Crystals that contain tin: computed volume per atom and density

We calculated the volume per atom and density of 10 crystals that contain tin. The method was r2SCAN, and the program was the unnamed code. The results are in the table. The mean atomic mass was not a result of the calculations. It followed from the formula.

```
crystal     structure  volume per atom (Å³)  mean atomic mass (u)  density (g/cm³)
NaInSnO4       Pmc2_1                12.497                    46             6.08
Sr2TiSnO6      P4/mmm                12.671                    44             5.74
Mg2TiSnO6        Pmm2                13.140                    31             3.93
TaSn2BiO6        Amm2                16.424                    72             7.31
Cu6Sn5           C2/c                17.667                    89             8.33
IrSn        NiAs type                19.408                   155            13.30
Co2SnPb3         Fmm2                20.018                   143            11.86
SnPb        CsCl type                29.259                   163             9.25
CdCu2SnTe4        I-4                30.228                   109             5.96
HgSnPb2Te4       P2/m                32.489                   156             7.95
```

Mean atomic mass and density tended to rise together. A higher mean atomic mass usually came with a higher density. The tendency failed for SnPb and IrSn. SnPb had a higher mean atomic mass (163 u against 155 u). But its density of 9.25 g/cm³ was lower than the 13.30 g/cm³ of IrSn. SnPb was less dense than IrSn. This held even though its atoms were heavier. They occupied more space: 29.259 Å³ per atom compared with 19.408 Å³. With density equal to mean atomic mass over volume per atom, that was enough. The highest density belonged to IrSn. It came to 13.30 g/cm³. The lowest belonged to Mg2TiSnO6, at 3.93 g/cm³.